# Data brief on crystals of space group I4/mmm that contain oxygen: band gap and effective electron mass

I ran PBE calculations in VASP on 10 crystals of space group I4/mmm that contain oxygen, and the table below collects their band gap and effective electron mass. The mean atomic mass is not a calculated result. It follows directly from the formula.

| crystal | mean atomic mass (u) | band gap (eV) | electron mass (mₑ) |
|---|---|---|---|
| CsAgO | 85.6 | 1.45 | 0.478 |
| K2La2Sn3O10 | 51.3 | 1.53 | 0.318 |
| Sr3Hf2O7 | 61.0 | 3.67 | 0.515 |
| BaSr2Hf4PbO12 | 71.3 | 3.49 | 0.804 |
| Li2MgTa2O7 | 42.7 | 2.17 | 0.447 |
| SiO2 | 20.0 | 5.36 | 0.595 |
| SrLi2Ta2O7 | 47.9 | 2.19 | 0.431 |
| Ba3Sn2O7 | 63.5 | 1.63 | 0.345 |
| GeO2 | 34.9 | 2.63 | 0.341 |
| Bi2SeO2 | 105.8 | 0.40 | 0.159 |

I see a tendency for a larger band gap to go with a larger effective electron mass. It is not without exceptions. GeO2 and CsAgO do not fit the tendency. With 2.63 eV against 1.45 eV, GeO2 has the larger band gap, while its effective electron mass of 0.341 mₑ is smaller than the 0.478 mₑ of CsAgO.